Listed are 6 oxygen vacancies with their maximum shift of a host atom, outward shift of the neighbours and defect formation energy, all computed at the MACE-MPA-0 level in MACE.

```
crystal  crystal structure                                                                                        defect  max. shift of a host atom (Å)  mean outward shift of neighbours (Å)  defect formation energy (eV)
CaGa4O7               C2/c                                                     O vacancy (site 4 of 4), cell of 23 atoms                           0.23                                  -0.2                          4.75
Zn4CdO5                R3m                                                     O vacancy (site 4 of 5), cell of 29 atoms                           0.35                                  -0.2                          4.33
SiGeO4                Cmmm  O vacancy (next to 1 Ge and 2 Si), −1.5% biaxial strain in the (001) plane, cell of 23 atoms                           0.73                                  -0.2                          4.84
Cd3SiO5             P4/nmm                                                     O vacancy (2-fold site), cell of 35 atoms                           0.59                                   0.0                          4.72
Hf3TiO8              P-43m                                                     O vacancy (3-fold site), cell of 23 atoms                           0.20                                   0.1                          5.09
AlGaO3                C2/m                                                     O vacancy (1-fold site), cell of 29 atoms                           0.29                                   0.2                          6.20
```

The defect formation energy is highest for the O vacancy in AlGaO3 and lowest for the O vacancy in Zn4CdO5, at 6.20 eV and 4.33 eV. Where the outward shift of the neighbours is larger, the defect formation energy is mostly higher as well. Against this, the O vacancy in Cd3SiO5 has a larger outward shift of the neighbours than the O vacancy in SiGeO4 (0.0 Å against -0.2 Å) but a lower defect formation energy (4.72 eV against 4.84 eV).